# Computed maximum gap near the Fermi level and defect formation energy across point defects in crystals that contain tin

Collected here are the maximum gap near the Fermi level and defect formation energy of 15 point defects in crystals that contain tin, as obtained from PBE+D3(BJ) calculations in VASP.

| crystal | crystal structure | defect | max. gap near the Fermi level (eV) | defect formation energy (eV) |
|---|---|---|---|---|
| HfSnSe4 | P-3m1 | F interstitial, cell of 25 atoms | 0.44 | −1.709 |
| TiSnSeS3 | P3m1 | Se-on-Ti antisite, cell of 24 atoms | 0.21 | 4.389 |
| Pt2SnS6 | P-3m1 | S-on-Sn antisite, cell of 36 atoms | 0.27 | 2.651 |
| Sn4Se3S5 | Pm | Se-on-Sn antisite (site 3 of 4), cell of 24 atoms | 0.66 | 1.831 |
| ZnSnSe2 | R3m | Sn interstitial, cell of 29 atoms | 0.49 | 0.498 |
| ZrSnSe2S2 | Pm | O interstitial, cell of 25 atoms | 0.30 | −2.022 |
| ZrHfSn2S8 | P3m1 | H interstitial, cell of 37 atoms | 0.70 | 0.593 |
| HfSnS4 | P-3m1 | S-on-Sn antisite, cell of 24 atoms | 0.93 | 2.788 |
| MgSn3O4 | P2_1/m | O vacancy (site 1 of 4), cell of 31 atoms | 0.44 | 3.878 |
| ZnSnTeSe | R3m | Te-on-Sn antisite, cell of 28 atoms | 0.20 | 1.210 |
| MgSn5O6 | Cm | O vacancy (site 2 of 3), cell of 35 atoms | 0.22 | 4.317 |
| SnS2 | CdI2 type | S vacancy, −1.2% biaxial strain in the (0001) plane, cell of 26 atoms | 0.51 | 2.027 |
| Hf3SnS8 | P-3m1 | H interstitial, cell of 37 atoms | 0.69 | 0.707 |
| Sn3SeS5 | P3m1 | Se-on-Sn antisite (site 2 of 3), cell of 36 atoms | 0.79 | 2.158 |
| TiSn2Se3S3 | P3m1 | S-on-Sn antisite (site 1 of 2), cell of 36 atoms | 0.24 | 2.169 |

At one end of the range lies the S-on-Sn antisite in HfSnS4, with a maximum gap near the Fermi level of 0.93 eV. At the other lies the Te-on-Sn antisite in ZnSnTeSe, with 0.20 eV. Judging from these values, defect formation energy and maximum gap near the Fermi level are not related in any evident manner. Close in defect formation energy (2.158 eV and 2.169 eV), the crystals the Se-on-Sn antisite in Sn3SeS5 and the S-on-Sn antisite in TiSn2Se3S3 are far apart in maximum gap near the Fermi level, at 0.79 eV and 0.24 eV. Here the defects carry no charge, and their energies are taken with the pure elements as the source and sink of atoms.